**Values of density, mean nearest-neighbour distance, density of states near the Fermi level and formation energy for a set of crystals that contain molybdenum**

Here are 12 crystals that contain molybdenum with their density, mean nearest-neighbour distance, density of states near the Fermi level and formation energy, calculated with WC using SIESTA.

| crystal | density (g/cm³) | mean nearest-neighbour distance (Å) | DOS within 0.2 eV of the Fermi level (states/eV per atom) | formation energy (eV/atom) |
|---|---|---|---|---|
| Ag3Mo5 (C2/m) | 10.41 | 2.59 | 0.86 | 0.51 |
| MoP (P6_3/mmc) | 7.35 | 2.45 | 0.44 | -0.71 |
| AgMo3 (Cmmm) | 10.37 | 2.70 | 0.67 | 0.24 |
| WMoN2 (P3m1) | 10.94 | 1.99 | 0.64 | -0.46 |
| TiMoN (Imma) | 7.35 | 2.04 | 0.62 | -1.10 |
| Al4CuMo (I4/mmm) | 4.21 | 2.58 | 0.16 | -0.18 |
| TiVMoSi6 (P2) | 5.05 | 2.51 | 0.40 | -0.59 |
| NiMoGe4 (R-3m) | 7.43 | 2.48 | 0.47 | 0.07 |
| NiRu2Mo (P2/m) | 11.02 | 2.54 | 1.19 | 0.21 |
| VMoN (Imma) | 8.01 | 2.01 | 0.51 | -0.87 |
| NbMo3N4 (P2/m) | 8.97 | 2.17 | 0.48 | -0.97 |
| BaMoO3 (cubic perovskite) | 7.16 | 2.18 | 0.37 | -2.66 |

Of all the crystals here, AgMo3 has the largest mean nearest-neighbour distance (2.70 Å) and WMoN2 the smallest (1.99 Å). Crystals with a larger mean nearest-neighbour distance mostly have a higher formation energy as well, though not in every case. Compare BaMoO3 with WMoN2. The mean nearest-neighbour distance of BaMoO3 is larger (2.18 Å against 1.99 Å), and still its formation energy of -2.66 eV/atom is lower than that of WMoN2, which is -0.46 eV/atom. NbMo3N4 and BaMoO3 have nearly the same mean nearest-neighbour distance (2.17 Å and 2.18 Å), but clearly different values of the formation energy: -0.97 eV/atom against -2.66 eV/atom.